The table below lists the maximum atomic spin moment and maximum gap near the Fermi level of 10 point defects in crystals that contain oxygen, calculated with HSE06 in VASP. The crystal structures had been relaxed with r2SCAN before these calculations.

| crystal | crystal structure | defect | max. spin moment of an atom (μB) | max. gap near the Fermi level (eV) |
|---|---|---|---|---|
| MnNiHO3 | Cmc2_1 | Ni vacancy, cell of 23 atoms | 3.7 | 1.038 |
| SrNi4O8 | R-3m | Pd-doped, cell of 26 atoms | 0.9 | 1.615 |
| PbTiO3 | P4mm | Mn-doped, cell of 40 atoms | 2.9 | 2.130 |
| Y2O3 | P-3m1 | 11.1% As | 0.3 | 2.337 |
| LaAlO3 | R-3c | Cu-doped, cell of 70 atoms | 1.1 | 2.708 |
| SrTiO3 | I4/mcm | Lu-doped, cell of 40 atoms | 0.1 | 3.124 |
| ZrO2 | P4_2/nmc | 12.5% Ag | 0.3 | 3.427 |
| BaZrO3 | cubic perovskite | Br-doped, cell of 40 atoms | 0.1 | 3.844 |
| ScAl3O6 | R3 | Cd-doped, cell of 40 atoms | 0.1 | 6.147 |
| SiO2 | rutile | 6.25% Na | 0.3 | 6.259 |

The maximum gap near the Fermi level and the maximum atomic spin moment tend to move in opposite directions: a larger maximum gap near the Fermi level usually comes with a smaller maximum atomic spin moment. Not every pair follows the pattern. For SiO2 with 6.25% Na and Lu-doped SrTiO3, the maximum gaps near the Fermi level are 6.259 eV and 3.124 eV, so SiO2 with 6.25% Na has the larger maximum gap near the Fermi level, yet the maximum atomic spin moments are 0.3 μB and 0.1 μB, and the maximum atomic spin moment of SiO2 with 6.25% Na is the larger one.